## Calculated distance to the site's neighbours and change in volume per atom for point defects in crystals that contain indium

For 6 point defects in crystals that contain indium, the distance to the site's neighbours and change in volume per atom were computed at the r2SCAN level with the unnamed code. The table gives the results.

| crystal | crystal structure | defect | mean distance to neighbours (Å) | change in volume (%) |
|---|---|---|---|---|
| InSn | CsCl type | Zn-doped, cell of 32 atoms | 2.900 | -0.36 |
| GaIn3Te4 | P-1 | Si-doped, cell of 32 atoms | 2.978 | -1.02 |
| TaInO4 | P2/c | 12.5% H | 2.099 | 2.12 |
| Zn3AlInO6 | R3m | Tl-doped, cell of 44 atoms | 2.208 | 2.52 |
| InRh | CsCl type | Cd-doped, cell of 32 atoms | 2.807 | -0.15 |
| CuInS2 | I-42d | 25% Cd | 2.547 | 6.63 |

CuInS2 with 25% Cd reaches the largest change in volume per atom in the table (6.63 %), while Si-doped GaIn3Te4 has the smallest (-1.02 %). As the distance to the site's neighbours grows, the change in volume per atom tends to fall, though not in every case. CuInS2 with 25% Cd and TaInO4 with 12.5% H go against this tendency. CuInS2 with 25% Cd has the larger distance to the site's neighbours (2.547 Å against 2.099 Å), yet its change in volume per atom, 6.63 %, is larger than that of TaInO4 with 12.5% H, 2.12 %.